We calculate mean nearest-neighbour distance and band gap for 12 crystals that contain lead with optPBE-vdW, using VASP, and list them below. The calculations do not produce the mean atomic mass. The formula determines it.

```
crystal,structure,mean nearest-neighbour distance (Å),mean atomic mass (u),band gap (eV)
SiPbO3,cubic perovskite,2.0328,56.7,1.3
SnPb3O6,R3,2.1741,83.6,1.5
Ca3PbF8,Pm-3m,2.4240,40.0,5.1
CaPbF4,P4/mmm,2.4518,53.9,4.5
CaPb3F8,Pm-3m,2.4777,67.8,4.5
PbF2,fluorite,2.5966,81.7,4.5
PbO,rock salt,2.6390,111.6,0.0
PbS2,Fd-3m,2.7284,90.4,0.2
PbO,CsCl type,2.7907,111.6,0.0
Sn2PbS3,P-3m1,2.9574,90.1,0.0
CsPbBr3,Pnma,3.1475,116.0,2.9
Pb3Te2Se,P-3m1,3.2182,159.3,0.8
```

- A larger band gap mostly comes with a lower mean atomic mass.
- Exceptions exist, among them CsPbBr3 and Sn2PbS3. The band gap of CsPbBr3 is larger (2.9 eV versus 0.0 eV), while its mean atomic mass is higher (116.0 u versus 90.1 u).
- A further exception involves Pb3Te2Se and PbO (rock salt). Of the two, Pb3Te2Se has the larger band gap (0.8 eV versus 0.0 eV) and yet the higher mean atomic mass (159.3 u versus 111.6 u).